Calculated work function, density of states near the Fermi level and mean nearest-neighbour distance for films that contain hafnium

This table records the calculated work function, density of states near the Fermi level and mean nearest-neighbour distance for 11 films that contain hafnium. All calculations were done with PBE in VASP.

```
crystal            crystal structure                     film  work function (eV)  DOS within 0.2 eV of the Fermi level (states/eV per atom)  mean nearest-neighbour distance (Å)
MgHf(11-20)                  WC type                    4.6 Å                 3.5                                                       1.37                                2.961
HfCdAu2Sn2(11-20)                R3m                    6.9 Å                 4.4                                                       0.67                                2.807
Hf2TiNbSi4(100)                    –   7 Å, Nb at the surface                 3.9                                                       0.67                                2.501
HfGa2Co3(110)                      –  12 Å, Hf at the surface                 4.1                                                       0.64                                2.475
Hf4CN(100)                      Cmmm                   15.2 Å                 3.6                                                       0.60                                2.239
HfPd2(110)                         –  10 Å, Pd at the surface                 4.3                                                       0.55                                2.721
HfWO4(100)                      Cmmm                   10.2 Å                 4.7                                                       0.46                                1.978
ZrHfN2(110)                   P4/mmm                    9.1 Å                 2.2                                                       0.42                                2.216
HfTiNi2Si4(100)                    –   8 Å, Hf at the surface                 4.1                                                       0.40                                2.416
ZrHf2CN2(10-10)                P-3m1                   11.3 Å                 3.8                                                       0.28                                2.178
HfTaNbC3(110)                   I4mm                    9.1 Å                 3.5                                                       0.24                                2.170
```

Of the crystals in the table, MgHf(11-20) had the largest mean nearest-neighbour distance, at 2.961 Å, and HfWO4(100) the smallest mean nearest-neighbour distance, at 1.978 Å. Across the table, the mean nearest-neighbour distance was generally larger for crystals whose density of states near the Fermi level was higher. The tendency did not hold for HfGa2Co3(110) and HfPd2(110). Although the density of states near the Fermi level of HfGa2Co3(110) was higher (0.64 states/eV per atom, compared with 0.55 states/eV per atom), its mean nearest-neighbour distance came out smaller (2.475 Å, compared with 2.721 Å).